The table below lists the mean nearest-neighbour distance, minimum optical phonon frequency and maximum zone-centre phonon frequency without LO shift of 9 crystals that contain zinc, all calculated with PET-OMat-S in UPET.

\begin{tabular}{lrrr}
\hline
crystal & mean nearest-neighbour distance (Å) & min. optical phonon at Γ (cm⁻¹) & max. phonon at Γ, no LO shift (cm⁻¹) \\
\hline
MgZnIN (R3m) & 2.4126 & 39.2 & 322.50 \\
Zn3TeS2 (P3m1) & 2.4043 & 42.7 & 311.92 \\
CdZnS2 (R3m) & 2.4111 & 54.7 & 309.29 \\
Zn2Cd3HgS6 (Cm) & 2.4484 & 28.2 & 297.29 \\
Zn5Ni4Pt (C2/m) & 2.5132 & 70.8 & 238.35 \\
ZnAl3Pd12 (P4/mmm) & 2.7467 & 51.8 & 229.63 \\
Sc2ZnGa (Heusler) & 2.9010 & 149.8 & 225.66 \\
ZnGa2 (P4/mmm) & 2.6344 & 20.1 & 198.40 \\
CaZnGeSe3 (P-6) & 2.6903 & -132.3 & 174.39 \\
\hline
\end{tabular}

The largest mean nearest-neighbour distance in this set belongs to Sc2ZnGa (2.9010 Å). The smallest belongs to Zn3TeS2 (2.4043 Å). Looking at mean nearest-neighbour distance and maximum zone-centre phonon frequency without LO shift side by side, most crystals with a larger mean nearest-neighbour distance show a lower maximum zone-centre phonon frequency without LO shift. The trend does not hold for ZnAl3Pd12 and ZnGa2. ZnAl3Pd12 has a larger mean nearest-neighbour distance than ZnGa2 (2.7467 Å and 2.6344 Å). Its maximum zone-centre phonon frequency without LO shift of 229.63 cm⁻¹ is still higher than the 198.40 cm⁻¹ of ZnGa2.

The phonon frequencies are listed below. Any negative number here marks an imaginary frequency, which shows that the structure is unstable in this form.